The table gives calculated Young's modulus and Debye temperature for 8 crystals that contain nitrogen. The calculations were done in MACE at the MACE-MPA-0 level.

```
crystal,Young's modulus (GPa),elastic Debye temperature (K)
Zr3V2N5 (Immm),281.2,601.9
ZrHfN2O (Cm),206.2,437.7
HgSiSbN (P3m1),32.6,155.9
Hf3Nb2Cr3N8 (Pm),238.6,461.4
HfTiNbN3 (Cmmm),301.9,530.4
ScIn2N3 (Cc),119.3,377.9
TaNbN2 (P3m1),120.8,301.6
Ti2Nb2C3N (I4/mmm),458.6,802.5
```

In general, the Debye temperature and the Young's modulus go up together, although not in every case. Zr3V2N5 and HfTiNbN3 depart from this pattern. The Debye temperature is higher for Zr3V2N5 (601.9 K) than for HfTiNbN3 (530.4 K), yet the Young's modulus of Zr3V2N5, at 281.2 GPa, is lower than the 301.9 GPa found for HfTiNbN3. We split the table into the 4 crystals that contain niobium and the others. The mean Young's modulus is 280.0 GPa for the first group and 159.8 GPa for the second. The Young's modulus ranges from 32.6 GPa for HgSiSbN up to 458.6 GPa for Ti2Nb2C3N. Keep in mind that these calculations cannot show whether every one of these crystals can be made. Some are only known on paper.